This record gives calculated defect formation energy, maximum shift of a host atom and outward shift of the neighbours for 8 point defects in crystals that contain oxygen. The calculations were run in UPET with PET-OMat-S.

```json
[
  {"crystal": "Sr2ZrSnO6", "crystal structure": "I4/m", "defect": "Sr-on-Zr antisite, cell of 40 atoms", "defect formation energy (eV)": 8.304, "max. shift of a host atom (Å)": 0.3, "mean outward shift of neighbours (Å)": 0.20},
  {"crystal": "HfGe2SnO8", "crystal structure": "C222", "defect": "Ge vacancy, cell of 35 atoms", "defect formation energy (eV)": 9.885, "max. shift of a host atom (Å)": 0.5, "mean outward shift of neighbours (Å)": 0.20},
  {"crystal": "Th2CeO6", "crystal structure": "Immm", "defect": "Ce vacancy, cell of 35 atoms", "defect formation energy (eV)": 16.353, "max. shift of a host atom (Å)": 0.2, "mean outward shift of neighbours (Å)": 0.18},
  {"crystal": "Li2AlGaO4", "crystal structure": "C2/m", "defect": "Al vacancy, cell of 31 atoms", "defect formation energy (eV)": 11.254, "max. shift of a host atom (Å)": 0.2, "mean outward shift of neighbours (Å)": 0.17},
  {"crystal": "Li2NbBiO6", "crystal structure": "R3", "defect": "Bi-on-Nb antisite, cell of 40 atoms", "defect formation energy (eV)": 5.977, "max. shift of a host atom (Å)": 0.2, "mean outward shift of neighbours (Å)": 0.12},
  {"crystal": "InAgO2", "crystal structure": "R-3m", "defect": "Ag vacancy, cell of 27 atoms", "defect formation energy (eV)": 1.242, "max. shift of a host atom (Å)": 0.1, "mean outward shift of neighbours (Å)": 0.03},
  {"crystal": "Li6BrClO2", "crystal structure": "P4/mmm", "defect": "Cl-on-Br antisite, cell of 40 atoms", "defect formation energy (eV)": -0.666, "max. shift of a host atom (Å)": 0.0, "mean outward shift of neighbours (Å)": -0.03},
  {"crystal": "SiO2", "crystal structure": "Pbcn", "defect": "O vacancy, cell of 23 atoms", "defect formation energy (eV)": 2.449, "max. shift of a host atom (Å)": 0.1, "mean outward shift of neighbours (Å)": -0.06}
]
```

Crystals with a larger outward shift of the neighbours generally had a larger maximum shift of a host atom as well. Against the tendency, the Cl-on-Br antisite in Li6BrClO2 shows a larger outward shift of the neighbours than the O vacancy in SiO2 (-0.03 Å vs. -0.06 Å), while its maximum shift of a host atom is smaller (0.0 Å vs. 0.1 Å). Only neutral defects were considered. The energies given assumed that atoms were exchanged with the pure elements.